Calculated transverse speed of sound and shear modulus of crystals of three elements

The table below lists the transverse speed of sound and shear modulus of 9 crystals of three elements, all calculated with PBE in the unnamed code.

| crystal | structure | transverse speed of sound (km/s) | shear modulus (GPa) |
|---|---|---|---|
| Ta5W2C7 | R-3m | 3.66 | 195.81 |
| Ti2CoSi | F-43m | 3.22 | 57.77 |
| Ta4AsP3 | C2 | 3.22 | 117.52 |
| Sr3AlN3 | P6_3/m | 2.89 | 33.66 |
| BaHfS3 | cubic perovskite | 2.78 | 42.05 |
| LuGaO3 | R3c | 2.76 | 63.57 |
| ZnGeAs2 | I-42d | 2.70 | 37.03 |
| MgZn3Se4 | Pm-3m | 2.46 | 34.00 |
| Cs2TiCl6 | Fm-3m | 1.21 | 4.27 |

On the whole, the shear modulus is higher in crystals whose transverse speed of sound is higher, although not in every case. A counterexample is provided by Sr3AlN3 and LuGaO3. With a transverse speed of sound of 2.89 km/s, Sr3AlN3 lies above LuGaO3 at 2.76 km/s, but its shear modulus, at 33.66 GPa, is lower than the 63.57 GPa found for LuGaO3. Of the crystals in the table, Ta5W2C7 has the highest transverse speed of sound, at 3.66 km/s, and Cs2TiCl6 the lowest, at 1.21 km/s.